The table below lists the minimum direct gap and ionisation energy of 9 films with (001) faces, as I calculated them with LDA in VASP. Before the calculations, the crystal structures had been relaxed with PBE.

```
crystal	crystal structure	film	minimum direct gap (eV)	ionisation energy (eV)
LaNbO4(001)	I4_1/a	8.8 Å	3.868	7.22
HfO2(001)	Pbca	10.2 Å	3.523	7.60
ZrHfO4(001)	P2_1/c	8.1 Å	3.201	6.67
SiGeO4(001)	P2_1	21.4 Å	2.421	8.35
TiO2(001)	–	9 Å, O at the surface	2.407	6.76
MgGeO3(001)	C2/m	17.8 Å	2.401	7.34
BaO2(001)	I4/mmm	6.9 Å	2.375	4.73
Sn(001)	diamond	5.0 Å, H-capped	1.515	5.61
Sc4InN5(001)	I4/m	9.1 Å	1.071	4.30
```

In this table the largest minimum direct gap belongs to LaNbO4(001), with 3.868 eV, and the smallest minimum direct gap to Sc4InN5(001), with 1.071 eV. Crystals with a larger minimum direct gap mostly have a higher ionisation energy as well. I note LaNbO4(001) and SiGeO4(001) as one departure from the rule. The minimum direct gap of LaNbO4(001) (3.868 eV) is larger than that of SiGeO4(001) (2.421 eV), and still its ionisation energy, 7.22 eV, is lower than 8.35 eV. The tendency likewise fails for ZrHfO4(001) and MgGeO3(001). With 3.201 eV, ZrHfO4(001) has the larger minimum direct gap of the two (MgGeO3(001): 2.401 eV), and still its ionisation energy of 6.67 eV is lower than the 7.34 eV of MgGeO3(001).